**Calculated formation energy and density of crystals that contain silver**

Below are the formation energy and density of 7 crystals that contain silver. They come from r2SCAN calculations in the unnamed plane-wave code.

| crystal | formation energy (eV/atom) | density (g/cm³) |
|---|---|---|
| Ti3Ag (Cu3Au type) | 0.1171 | 6.15 |
| CaAgP (P-62m) | -0.8771 | 4.98 |
| AgBS2 (I-42d) | -0.3476 | 4.70 |
| CuAgSn (R3m) | 0.2337 | 8.75 |
| Cd2AgCCl (Imma) | 0.1644 | 6.81 |
| InAg2Sn (P2/m) | 0.0743 | 8.73 |
| CuAg3O2 (R-3m) | -0.2589 | 7.00 |

- The highest formation energy in the table belongs to CuAgSn (0.2337 eV/atom). The lowest formation energy belongs to CaAgP (-0.8771 eV/atom).
- Crystals with a higher density tend to have a higher formation energy.
- InAg2Sn and Cd2AgCCl go against this trend. The density of InAg2Sn is higher (8.73 g/cm³ against 6.81 g/cm³). Yet its formation energy is lower: 0.0743 eV/atom against 0.1644 eV/atom.
- Another exception involves CuAg3O2 and Ti3Ag. CuAg3O2 has the higher density, with 7.00 g/cm³ compared with 6.15 g/cm³ for Ti3Ag. Even so, its formation energy of -0.2589 eV/atom is lower than the 0.1171 eV/atom of Ti3Ag.